Maximum shift of a host atom, outward shift of the neighbours and density of states near the Fermi level of point defects in crystals that contain silicon

I ran PBE calculations in VASP 6.6.1 for 9 point defects in crystals that contain silicon. The table gives their maximum shift of a host atom, outward shift of the neighbours and density of states near the Fermi level.

```
crystal    crystal structure                                                               defect  max. shift of a host atom (Å)  mean outward shift of neighbours (Å)  DOS within 0.4 eV of the Fermi level (states/eV per atom)
Si2Ge3Sn                P3m1                          Ge vacancy (next to 4 Si), cell of 23 atoms                            2.1                                  -0.6                                                       0.23
Si3Ge5Sn2                R3m                           Si vacancy (site 1 of 3), cell of 29 atoms                            2.0                                  -0.5                                                       0.22
Si3C                   P-4m2                          Si vacancy (next to 4 Si), cell of 31 atoms                            0.4                                  -0.2                                                       0.10
Ta2NbSi6                C222                                         Nb vacancy, cell of 35 atoms                            0.2                                  -0.1                                                       0.31
PtIrSi2               P2_1/m                                         Ir vacancy, cell of 31 atoms                            0.2                                  -0.1                                                       0.19
NaAlSi                  Cmme  Si vacancy, −1% biaxial strain in the (110) plane, cell of 23 atoms                            0.1                                   0.0                                                       0.20
Ta3Si4Ge2                 C2                 Si vacancy (next to 5 Si and 5 Ta), cell of 26 atoms                            0.1                                   0.0                                                       0.31
Ti3IrSi4                  Pm                           Si vacancy (site 2 of 4), cell of 31 atoms                            0.2                                   0.0                                                       0.59
SiGe2Sn                  R3m                                  Ge-on-Si antisite, cell of 28 atoms                            0.1                                   0.1                                                       0.08
```

The highest density of states near the Fermi level belongs to the Si vacancy in Ti3IrSi4, with 0.59 states/eV per atom. The lowest belongs to the Ge-on-Si antisite in SiGe2Sn, with 0.08 states/eV per atom. In this set, the density of states near the Fermi level doesn't follow the maximum shift of a host atom in any clear direction.